In this exercise we look at 15 crystals that contain oxygen. Their density and volume per atom were calculated with BLYP+D4, using VASP 6.6.1, and are listed in the table. The mean atomic mass is not a result of the calculations. It follows directly from the formula.

\begin{tabular}{lrrrr}
\hline
crystal & structure & density (g/cm³) & volume per atom (Å³) & mean atomic mass (u) \\
\hline
MnO2 & P-3m1 & 4.6 & 10.44 & 29.0 \\
ZnO & wurtzite & 5.5 & 12.20 & 40.7 \\
BaO2 & I4/mmm & 5.4 & 17.44 & 56.4 \\
TiO2 & I4\_1/amd & 3.8 & 11.58 & 26.6 \\
Fe2O3 & R-3c & 6.0 & 8.82 & 31.9 \\
CdO & rock salt & 7.9 & 13.55 & 64.2 \\
NiO & rock salt & 6.6 & 9.43 & 37.3 \\
ZrO2 & Pca2\_1 & 5.9 & 11.60 & 41.1 \\
SnO & P4/nmm & 6.1 & 18.19 & 67.4 \\
HfO2 & rutile & 9.2 & 12.71 & 70.2 \\
MnO & rock salt & 5.6 & 10.60 & 35.5 \\
ZrO2 & P4\_2/nmc & 5.9 & 11.56 & 41.1 \\
CaO & rock salt & 3.3 & 14.00 & 28.0 \\
BiClO & P4/nmm & 7.6 & 18.97 & 86.8 \\
Sr3SnO & Pm-3m & 4.8 & 27.55 & 79.5 \\
\hline
\end{tabular}

The volume per atom ranges from 8.82 Å³ for Fe2O3 to 27.55 Å³ for Sr3SnO. In most cases, a crystal with a larger volume per atom also has a higher mean atomic mass. The tendency does not hold for CaO and ZrO2 (P4_2/nmc): CaO has the larger volume per atom, 14.00 Å³ against 11.56 Å³, but a lower mean atomic mass, 28.0 u against 41.1 u.